**Films that contain tin, calculated electron affinity, ionisation energy and band gap**

For 10 films that contain tin, electron affinity, ionisation energy and band gap were calculated with HSE06@PBE using GPAW 26.7.0 and are tabulated below. Before these calculations, each structure was relaxed with r2SCAN.

```
crystal        crystal structure             film  electron affinity (eV)  ionisation energy (eV)  band gap (eV)
GeSnO4(010)                 Cmmm            6.6 Å                     6.1                    9.04           2.97
SnSiO4(010)                 Cmmm            6.4 Å                     5.4                    8.85           3.48
Rb2SnBr6(111)              Fm-3m           18.4 Å                     4.7                    7.14           2.47
SnS2(110)                  I-42d            9.7 Å                     4.6                    7.27           2.67
Cs2SnBr6(111)              Fm-3m           12.5 Å                     4.4                    7.08           2.71
GeSnTe2(010)                  Cm            8.6 Å                     3.8                    4.92           1.09
PbSnS2(010)                 Amm2           10.2 Å                     3.7                    5.23           1.53
SiSn(10-10)             wurtzite  7.3 Å, H-capped                     3.4                    4.89           1.53
Si5Sn(010)                  Imm2  5.9 Å, H-capped                     2.9                    4.65           1.75
SrSnS2(010)               P2_1/c           11.7 Å                     2.0                    4.24           2.25
```

Ionisation energy and band gap tend to rise together. Compared with SrSnS2(010), GeSnTe2(010) has the higher ionisation energy (4.92 eV against 4.24 eV), yet its band gap of 1.09 eV is smaller than the 2.25 eV of SrSnS2(010). The largest band gap belongs to SnSiO4(010), at 3.48 eV. The smallest band gap belongs to GeSnTe2(010), at 1.09 eV.